Calculations with PBEsol in VASP gave the formation energy and effective electron mass of the 17 crystals of three elements listed here.

| crystal | structure | formation energy (eV/atom) | electron mass (mₑ) |
|---|---|---|---|
| ScAlN2 | Pm | -1.654 | 0.3 |
| RbIF2 | R-3m | -1.909 | 1.4 |
| Zn4Te3Se | Amm2 | -0.448 | 0.1 |
| LiAlTe2 | R3m | -0.560 | 0.1 |
| CrPO5 | P4/n | -2.016 | 2.7 |
| ScAl2N3 | Cm | -1.551 | 0.8 |
| MgZnO2 | Pmn2_1 | -2.076 | 0.3 |
| Hf3SnS8 | I-42m | -1.160 | 0.5 |
| YInN2 | Cm | -0.881 | 0.2 |
| Na6S5O | P31m | -0.900 | 0.3 |
| La2Zr2O7 | Fd-3m | -3.618 | 1.0 |
| AgReO4 | I4_1/a | -1.200 | 0.9 |
| YGaN2 | P-4m2 | -0.909 | 0.2 |
| ScIn3O6 | R32 | -2.139 | 0.3 |
| Zn3Cd2Te5 | R3m | -0.370 | 0.1 |
| GaInP2 | Pmn2_1 | -0.274 | 0.1 |
| Al7InN8 | P3m1 | -1.283 | 0.5 |

The highest formation energy was found for GaInP2, at -0.274 eV/atom. The lowest formation energy belonged to La2Zr2O7, at -3.618 eV/atom. Crystals with a higher formation energy mostly had a smaller effective electron mass.

One exception was AgReO4: its formation energy was higher than that of MgZnO2 (-1.200 eV/atom against -2.076 eV/atom), yet its effective electron mass was larger (0.9 mₑ against 0.3 mₑ). The 3 crystals that contain tellurium had a mean formation energy of -0.459 eV/atom, the others one of -1.541 eV/atom.